Crystals of space group Cm that contain selenium, calculated maximum zone-centre phonon frequency without LO shift, mean nearest-neighbour distance and band gap

For 13 crystals of space group Cm that contain selenium, the maximum zone-centre phonon frequency without LO shift, mean nearest-neighbour distance and band gap were computed at the r2SCAN level in the unnamed code and are listed here.

```json
[
  {"crystal": "ZnAlCuSe3", "max. phonon at Γ, no LO shift (cm⁻¹)": 381, "mean nearest-neighbour distance (Å)": 2.394, "band gap (eV)": 1.034},
  {"crystal": "ZnGaAuSe3", "max. phonon at Γ, no LO shift (cm⁻¹)": 264, "mean nearest-neighbour distance (Å)": 2.438, "band gap (eV)": 0.000},
  {"crystal": "MgAu2SiSe3S", "max. phonon at Γ, no LO shift (cm⁻¹)": 437, "mean nearest-neighbour distance (Å)": 2.311, "band gap (eV)": 0.679},
  {"crystal": "Tl3AsSe2S", "max. phonon at Γ, no LO shift (cm⁻¹)": 342, "mean nearest-neighbour distance (Å)": 2.645, "band gap (eV)": 0.981},
  {"crystal": "Sc2Ge2Te4Se", "max. phonon at Γ, no LO shift (cm⁻¹)": 227, "mean nearest-neighbour distance (Å)": 2.745, "band gap (eV)": 0.744},
  {"crystal": "GePb3TeSe3", "max. phonon at Γ, no LO shift (cm⁻¹)": 187, "mean nearest-neighbour distance (Å)": 2.819, "band gap (eV)": 0.451},
  {"crystal": "Li2GeSe3", "max. phonon at Γ, no LO shift (cm⁻¹)": 474, "mean nearest-neighbour distance (Å)": 2.339, "band gap (eV)": 0.156},
  {"crystal": "ZnGaCuSe3", "max. phonon at Γ, no LO shift (cm⁻¹)": 263, "mean nearest-neighbour distance (Å)": 2.403, "band gap (eV)": 0.435},
  {"crystal": "ZnGaAgSe3", "max. phonon at Γ, no LO shift (cm⁻¹)": 266, "mean nearest-neighbour distance (Å)": 2.445, "band gap (eV)": 0.540},
  {"crystal": "ZnAg2SnSe3S", "max. phonon at Γ, no LO shift (cm⁻¹)": 312, "mean nearest-neighbour distance (Å)": 2.453, "band gap (eV)": 0.211},
  {"crystal": "BeCu2SiSeS3", "max. phonon at Γ, no LO shift (cm⁻¹)": 557, "mean nearest-neighbour distance (Å)": 2.194, "band gap (eV)": 1.588},
  {"crystal": "SnPb3TeSe3", "max. phonon at Γ, no LO shift (cm⁻¹)": 125, "mean nearest-neighbour distance (Å)": 2.939, "band gap (eV)": 0.000},
  {"crystal": "CaMg2ZnCd2Se6", "max. phonon at Γ, no LO shift (cm⁻¹)": 301, "mean nearest-neighbour distance (Å)": 2.568, "band gap (eV)": 2.043}
]
```

There was a general trend in the table for the mean nearest-neighbour distance to be smaller when the maximum zone-centre phonon frequency without LO shift was higher. Comparing Tl3AsSe2S with ZnGaCuSe3 gave an exception. Tl3AsSe2S had a higher maximum zone-centre phonon frequency without LO shift, 342 cm⁻¹ against 263 cm⁻¹, and still a mean nearest-neighbour distance that was larger, 2.645 Å against 2.403 Å. Replacing one element by heavier members of its group gave the series ZnGaCuSe3 263 cm⁻¹, ZnGaAgSe3 266 cm⁻¹, ZnGaAuSe3 264 cm⁻¹. The maximum zone-centre phonon frequency without LO shift did not move consistently in either direction. Of the crystals in the table, BeCu2SiSeS3 had the highest maximum zone-centre phonon frequency without LO shift (557 cm⁻¹) and SnPb3TeSe3 the lowest maximum zone-centre phonon frequency without LO shift (125 cm⁻¹). Whether all of these crystals can actually be made was not shown by the calculations, and some exist only on paper.